The table below collects the distance to the site's neighbours, change in volume per atom and substitution energy for 6 zirconium-doped crystals, computed with PBE in GPAW 26.7.0.

| crystal | crystal structure | defect | mean distance to neighbours (Å) | change in volume (%) | substitution energy (eV) |
|---|---|---|---|---|---|
| SrGa2H2 | P-3m1 | Zr-doped, cell of 40 atoms | 2.2018 | -3.8 | 2.6 |
| LaYAl4 | F-43m | Zr-doped, cell of 24 atoms | 3.2721 | -3.0 | 0.1 |
| Rb2NaYF6 | Fm-3m | Zr-doped, cell of 40 atoms | 2.1026 | -0.2 | 3.1 |
| HfC | rock salt | Zr-doped, cell of 32 atoms | 2.3385 | 0.2 | 0.1 |
| TiNbC | P3m1 | Zr-doped, cell of 27 atoms | 2.2629 | 1.3 | 0.1 |
| TiGa5Co | P4/mmm | Zr-doped, cell of 28 atoms | 2.9419 | 1.4 | -0.6 |

- If we look down the substitution energy column, Zr-doped Rb2NaYF6 has the highest substitution energy, 3.1 eV, while Zr-doped TiGa5Co has the lowest substitution energy, -0.6 eV.
- On the whole, substitution energy and distance to the site's neighbours pull in opposite directions, in the sense that crystals whose substitution energy is higher mostly have a smaller distance to the site's neighbours.
- Take Zr-doped LaYAl4 and Zr-doped TiGa5Co, though. The substitution energy of Zr-doped LaYAl4 is higher, 0.1 eV to -0.6 eV, but its distance to the site's neighbours, at 3.2721 Å, is larger than the 2.9419 Å of Zr-doped TiGa5Co.

Energies of the defects are for atoms exchanged with the pure elements, and the defects are neutral.